Below are calculated values of the band gaps for 10 crystals of four elements. The method is AM05, and the program is ABINIT. The crystal structures had been relaxed with PBE before these calculations. The mean atomic mass depends only on the formula, not on the calculations.

| crystal | structure | band gap (eV) | mean atomic mass (u) |
|---|---|---|---|
| Li6MoSiO8 | Pm | 2.665 | 18.4 |
| ZnHg2Te2S | P3m1 | 0.000 | 125.6 |
| Na3LiBr2Cl2 | Cmm2 | 4.378 | 38.3 |
| MgTa2SnO8 | Amm2 | 2.193 | 52.7 |
| Cs2HgPbF6 | P4/mmm | 0.536 | 78.8 |
| TaVMoSi6 | P2 | 0.000 | 55.2 |
| Zn6Te2SeS3 | P3m1 | 0.185 | 68.6 |
| Zr2HfSi3C6 | P31m | 0.889 | 43.1 |
| Li2TaNbO6 | R-3 | 2.745 | 38.4 |
| TiSnPb2O6 | P4/mmm | 1.856 | 67.7 |

If only the 3 crystals that contain lithium are counted, the mean band gap is 3.263 eV. The other crystals give a mean of 0.808 eV. Crystals with a larger band gap mostly have a lower mean atomic mass. There are exceptions. Compare Cs2HgPbF6 with TaVMoSi6. The band gap is larger for Cs2HgPbF6 (0.536 eV) than for TaVMoSi6 (0.000 eV). Still, the mean atomic mass of Cs2HgPbF6 is higher, at 78.8 u against 55.2 u.